Debye temperature and bulk modulus of crystals that contain zirconium, a worked exercise

The Debye temperature and bulk modulus of 12 crystals that contain zirconium appear in the table that follows. They come from calculations with PET-MAD-S 1.6, carried out in UPET 0.3.1. The mean atomic mass listed here is fixed by the formula and is not part of the computed data.

```
crystal    structure  mean atomic mass (u)  elastic Debye temperature (K)  bulk modulus (GPa)
Li2ZrWO6          R3                  38.5                         537.87              117.87
Zr2VCN2         P3m1                  45.6                         691.81              230.57
ZrTiSi2         Cmmm                  48.8                         376.77              113.37
Zr5CN4          R-3m                  52.4                         640.83              213.65
Zr6CN5          C2/m                  52.4                         641.89              212.19
Zr2Mo3N5       P-6m2                  54.0                         597.23              247.74
Zr4SeS7          R3m                  55.7                         310.48               42.58
Zr3C2          P-3m1                  59.5                         453.76              118.57
Zr3Hf3C5N       P31m                  73.6                         524.19              210.30
Zr3Hf3CN5       P2/m                  74.3                         534.00              211.97
ZrHf2NbN4      P-6m2                  74.6                         590.64              230.93
ZrTaSi2         R-3m                  82.1                         342.29              139.00
```

Crystals with a higher bulk modulus tend, on the whole, to have a higher Debye temperature as well. Compare ZrHf2NbN4 with Zr6CN5. The bulk modulus of ZrHf2NbN4 is higher (230.93 GPa against 212.19 GPa), while its Debye temperature is lower (590.64 K against 641.89 K). A further case runs against the trend. For Zr2Mo3N5 the bulk modulus is 247.74 GPa and for Zr2VCN2 it is 230.57 GPa, so Zr2Mo3N5 has the higher bulk modulus. Even so, the Debye temperature of Zr2Mo3N5, 597.23 K, is lower than the 691.81 K of Zr2VCN2. Splitting the table, the mean bulk modulus is 222.48 GPa for the 7 crystals that contain nitrogen and 106.28 GPa for the remaining ones. We cannot tell from such calculations whether every crystal here can be made, and some are known only on paper.